Degree of spin polarisation near the Fermi level and net spin moment per atom of crystals that contain silver, calculated values

This brief covers 7 crystals that contain silver. Their degree of spin polarisation near the Fermi level and net spin moment per atom, as listed in the table, were calculated with WC in FLEUR. The crystal structures had been relaxed beforehand with r2SCAN. The mean atomic mass column follows from the formulas and is not an outcome of the calculations.

```
crystal	structure	mean atomic mass (u)	degree of spin polarisation (%)	net moment per atom (μB)
Ti2Cu5AgW2	P4mm	89	1.7	0.04
Ti2Cu5AgMo2	P4mm	71	1.4	0.05
Ti2Ta2Cu5Ag	P4mm	88	1.2	0.05
Ti2Nb2Cu5Ag	P4mm	71	1.0	0.05
Ag2Mo	Immm	104	34.9	0.26
VAg3	Cu3Au type	94	34.3	0.87
MnAg3	Cu3Au type	95	47.2	1.07
```

The highest degree of spin polarisation near the Fermi level in the table belongs to MnAg3 (47.2 %). The lowest belongs to Ti2Nb2Cu5Ag (1.0 %). The table shows a tendency for mean atomic mass and degree of spin polarisation near the Fermi level to increase together: where the mean atomic mass is higher, the degree of spin polarisation near the Fermi level is mostly higher. Ti2Ta2Cu5Ag and Ti2Cu5AgMo2 run against this tendency. The mean atomic mass of Ti2Ta2Cu5Ag is higher (88 u against 71 u), yet its degree of spin polarisation near the Fermi level is lower (1.2 % against 1.4 %). A mean degree of spin polarisation near the Fermi level of 1.3 % is found for the 4 entries that contain titanium, as against 38.8 % for the others.